The table below lists the bulk modulus and Young's modulus of 15 crystals of space group C2/m. All values were calculated with MACE-MPA-0 in MACE 0.3.16.

<table>
<tr><th>crystal</th><th>bulk modulus (GPa)</th><th>Young's modulus (GPa)</th></tr>
<tr><td>Sb4Te3Se3</td><td>19.88</td><td>28.42</td></tr>
<tr><td>LiAg3I4</td><td>27.12</td><td>24.78</td></tr>
<tr><td>Sc2Ti2S7</td><td>44.31</td><td>48.84</td></tr>
<tr><td>Ba2Cu2O3</td><td>46.35</td><td>41.97</td></tr>
<tr><td>In2Ni3Bi2</td><td>62.22</td><td>69.85</td></tr>
<tr><td>Ba2RuPbO6</td><td>96.37</td><td>120.55</td></tr>
<tr><td>Hf4CuAg</td><td>126.69</td><td>156.28</td></tr>
<tr><td>Ti2Nb5</td><td>136.88</td><td>56.61</td></tr>
<tr><td>NbAs2</td><td>141.21</td><td>192.35</td></tr>
<tr><td>TaCu</td><td>166.04</td><td>107.15</td></tr>
<tr><td>Y2Sc5N7</td><td>183.32</td><td>344.35</td></tr>
<tr><td>Sc4AlInN6</td><td>200.35</td><td>330.36</td></tr>
<tr><td>TiNbN2</td><td>281.99</td><td>340.53</td></tr>
<tr><td>TiW4</td><td>296.36</td><td>310.39</td></tr>
<tr><td>Zr2Ta3C5</td><td>335.31</td><td>534.75</td></tr>
</table>

Looking down the table, one sees that the bulk modulus mostly follows the Young's modulus: crystals with a higher Young's modulus usually have a higher bulk modulus. Y2Sc5N7 is an exception to this trend: its Young's modulus is higher than that of TiW4 (344.35 GPa against 310.39 GPa), yet its bulk modulus is lower (183.32 GPa against 296.36 GPa). Averaged over the 3 crystals that contain nitrogen, the Young's modulus is 338.41 GPa. For the others, the mean is 141.00 GPa.